# Table of Poisson's ratio and c-axis phonon-limited hole mobility at 300 K for crystals that contain boron

Calculations with PBEsol in Quantum ESPRESSO were carried out for 16 crystals that contain boron, and the resulting Poisson's ratio and c-axis phonon-limited hole mobility at 300 K are collected in the table. Mobilities combine HSE06 bands (VASP) with GGA electron–phonon couplings (Quantum ESPRESSO).

| crystal | Poisson's ratio | c-axis phonon-limited hole mobility at 300 K (cm²/(V s)) |
|---|---|---|
| AlBN2 (R3m) | 0.2641 | 11.2 |
| InB2PN2 (I-4m2) | 0.2409 | 79.0 |
| Al2GaBN4 (I-42m) | 0.2376 | 51.2 |
| AlBAs2 (P3m1) | 0.2305 | 276.2 |
| AlBP2 (P3m1) | 0.2281 | 153.6 |
| BPSe4 (I-4) | 0.2255 | 328.2 |
| AlB2P3 (I-4m2) | 0.2158 | 539.2 |
| GaBPN (P3m1) | 0.2126 | 79.0 |
| BPS4 (I-4) | 0.2084 | 215.8 |
| GaBP2 (P3m1) | 0.2076 | 389.4 |
| AlB2N3 (I-4m2) | 0.2050 | 66.5 |
| GaB2PN2 (I-4m2) | 0.1944 | 141.9 |
| B3BiAs2 (P3m1) | 0.1726 | 609.5 |
| B2PN (P3m1) | 0.1660 | 292.9 |
| BAs (wurtzite) | 0.1488 | 3204.1 |
| BP (wurtzite) | 0.1354 | 1639.1 |

Of all entries, AlBN2 has the highest Poisson's ratio, at 0.2641, while BP has the lowest Poisson's ratio, at 0.1354. C-axis phonon-limited hole mobility at 300 K and Poisson's ratio run roughly against each other: the crystals with a higher c-axis phonon-limited hole mobility at 300 K mostly have a lower Poisson's ratio. An exception is found for AlBAs2 and AlB2N3: AlBAs2 has the higher c-axis phonon-limited hole mobility at 300 K of the two (276.2 cm²/(V s) against 66.5 cm²/(V s)), yet its Poisson's ratio is higher (0.2305 against 0.2050).